# Formation energy and band gap computed for crystals of three elements

Here are 8 crystals of three elements. For each I give the formation energy and band gap as I calculated them at the PBEsol level with GPAW.

```
crystal            formation energy (eV/atom)  band gap (eV)
WSb2O6 (Aea2)                           -1.74            1.1
InAlN2 (Pna2_1)                         -0.72            1.6
AlTlSe2 (I4/mcm)                        -0.70            0.3
K4ZnAs2 (R-3m)                          -0.42            0.8
CoCuSn (P6_3/mmc)                        0.11            0.0
FeCoPd2 (Heusler)                        0.15            0.0
Cu3BiP (P-6m2)                           0.27            0.0
CaIn2C2 (P2/m)                           0.85            0.0
```

Where the formation energy is higher, the band gap is mostly smaller. An exception I noticed is InAlN2: its formation energy of -0.72 eV/atom is above the -1.74 eV/atom of WSb2O6, but its band gap, 1.6 eV, is larger than the 1.1 eV I get for WSb2O6.